**Calculated density, minimum direct gap and formation energy for crystals that contain lead**

For 17 crystals that contain lead I computed the density, minimum direct gap and formation energy with LDA in CP2K, and the results are collected in the table below.

\begin{tabular}{lrrrr}
\hline
crystal & structure & density (g/cm³) & minimum direct gap (eV) & formation energy (eV/atom) \\
\hline
Si2Ge4SnPb & I-4 & 5.832 & 0.37 & 0.09 \\
Si3Ge5SnPb & P1 & 5.532 & 0.70 & 0.08 \\
SiPbAsP & R3m & 5.317 & 1.10 & 0.06 \\
HgPbTe2 & P3m1 & 7.151 & 0.56 & -0.09 \\
ZnPbTe2 & P-6m2 & 5.983 & 0.19 & -0.15 \\
Hg3Pb2Se5 & I-4m2 & 7.484 & 0.32 & -0.18 \\
ZnPbTe2 & P3m1 & 6.465 & 1.14 & -0.24 \\
CdPbSeS & Pmm2 & 5.909 & 1.10 & -0.38 \\
SnPbTeS & R3m & 7.380 & 0.19 & -0.41 \\
Mg4PbTe4Se & R3m & 4.447 & 1.54 & -0.71 \\
MgPbSe2 & R3m & 5.844 & 1.71 & -0.73 \\
ZnPbI4 & R-3m & 6.303 & 1.94 & -0.88 \\
CdPbI4 & R-3m & 6.268 & 2.05 & -0.95 \\
CdPbI4 & P3m1 & 6.270 & 2.08 & -0.95 \\
Al2SnPbO6 & I-42m & 7.703 & 1.33 & -2.25 \\
PbTiO3 & R3m & 8.420 & 2.18 & -2.58 \\
ZrAl2PbO6 & I-42m & 7.462 & 2.82 & -2.89 \\
\hline
\end{tabular}

The formation energy is highest for Si2Ge4SnPb, at 0.09 eV/atom, and lowest for ZrAl2PbO6, at -2.89 eV/atom. As a rough rule in this table, the formation energy is lower for crystals whose minimum direct gap is larger, although not every pair follows it. The trend breaks for SiPbAsP relative to SnPbTeS, where a larger minimum direct gap (1.10 eV rather than 0.19 eV) comes with a formation energy that is higher, namely 0.06 eV/atom rather than -0.41 eV/atom. A further case that does not fit is Si3Ge5SnPb compared with ZnPbTe2 (P-6m2): even with the larger minimum direct gap of the two, 0.70 eV against 0.19 eV, Si3Ge5SnPb shows a higher formation energy of 0.08 eV/atom, while ZnPbTe2 (P-6m2) sits at -0.15 eV/atom.

As with any calculation of this kind, it remains open whether all of these crystals can be made, and some of them exist only on paper.